# Crystals that contain barium: volume per atom and density

We calculate the volume per atom and density of 12 crystals that contain barium with SevenNet-l3i5, using SevenNet, and collect the results in the table below. Unlike the other values, the mean atomic mass follows directly from the formula.

| crystal | volume per atom (Å³) | density (g/cm³) | mean atomic mass (u) |
|---|---|---|---|
| BaTi2PbO6 (I4mm) | 14.405 | 6.18 | 54 |
| BaCaZr2O6 (Imm2) | 14.456 | 5.24 | 46 |
| Ba2VAsN4 (P4mm) | 16.238 | 5.84 | 57 |
| Ba2YNbO6 (Fm-3m) | 15.702 | 5.84 | 55 |
| Ba2RuSnO6 (Fm-3m) | 14.161 | 6.92 | 59 |
| BaNiSe2 (R-3m) | 24.591 | 5.98 | 88 |
| BaSrSnPbO6 (I-4) | 15.098 | 7.11 | 65 |
| BaSrCuO3 (Imm2) | 16.324 | 5.70 | 56 |
| BaZrO3 (I4/mcm) | 15.397 | 5.96 | 55 |
| BaSrHgP2 (Cmc2_1) | 29.062 | 5.57 | 97 |
| KBa4Sb3O (I4/mcm) | 37.507 | 4.77 | 108 |
| BaLiScTeO6 (F-43m) | 12.597 | 5.44 | 41 |

Most crystals that have a larger volume per atom also show a higher mean atomic mass. The tendency does not hold for Ba2YNbO6 and Ba2RuSnO6. With 15.702 Å³ against 14.161 Å³, Ba2YNbO6 has the larger volume per atom, yet its mean atomic mass (55 u) is lower than that of Ba2RuSnO6 (59 u).

Keep in mind that the calculations do not tell us which of these crystals can be made. Some of them exist only on paper.